### Degree of spin polarisation near the Fermi level, formation energy and density of states near the Fermi level across crystals of space group R-3m

I ran PBEsol calculations in Quantum ESPRESSO for 13 crystals of space group R-3m, and the table collects the resulting degree of spin polarisation near the Fermi level, formation energy and density of states near the Fermi level.

```
crystal	degree of spin polarisation (%)	formation energy (eV/atom)	DOS within 0.2 eV of the Fermi level (states/eV per atom)
MgCuO2	100	-1.5273	0.78
ZrCrN2	84	-1.2490	0.21
Ni3Au	76	0.1838	1.50
AlCo4Ni2Pt	71	-0.0081	1.36
Mn3ZnO4	57	-1.2355	0.42
Ni2Cu3	55	0.0129	0.92
Co2Cu2Ag	43	0.1726	0.52
Co4Rh	43	0.0819	1.24
Zr2FeNi3	33	-0.3672	1.11
Hf3Cr2N5	30	-1.3976	0.26
Ta4Fe2IrOs	28	-0.2331	0.84
Ta4CrC5	13	-0.5253	0.34
MnFe	7	0.0329	1.59
```

The formation energy and the density of states near the Fermi level broadly move together here. A higher formation energy usually means a higher density of states near the Fermi level, though not in every case. The trend does not hold everywhere. Co2Cu2Ag has a higher formation energy than AlCo4Ni2Pt (0.1726 eV/atom vs. -0.0081 eV/atom), and still its density of states near the Fermi level (0.52 states/eV per atom) is lower than that of AlCo4Ni2Pt (1.36 states/eV per atom).